**Calculated mean nearest-neighbour distance and lattice parameter b for crystals of space group Cmcm**

We calculated the mean nearest-neighbour distance and lattice parameter b of 6 crystals of space group Cmcm with PBE+D3. The runs were done in GPAW. The table below collects the results. Unlike the other columns, the mean atomic mass comes from the formula.

```
crystal  mean nearest-neighbour distance (Å)   b (Å)  mean atomic mass (u)
LiHO                                    1.30  10.526                     8
BaSi                                    2.93  11.975                    83
CsAgO                                   2.37  11.338                    86
BaGe                                    3.04  12.028                   105
CsAuO                                   2.37  10.727                   115
BaSn                                    3.31  12.579                   128
```

The mean nearest-neighbour distance reaches its maximum of 3.31 Å for BaSn. Its minimum, 1.30 Å, belongs to LiHO. A larger lattice parameter b usually goes with a larger mean nearest-neighbour distance in this set. Along the series BaSi 2.93 Å, BaGe 3.04 Å, BaSn 3.31 Å, one element moves down its group. The mean nearest-neighbour distance rises at each step.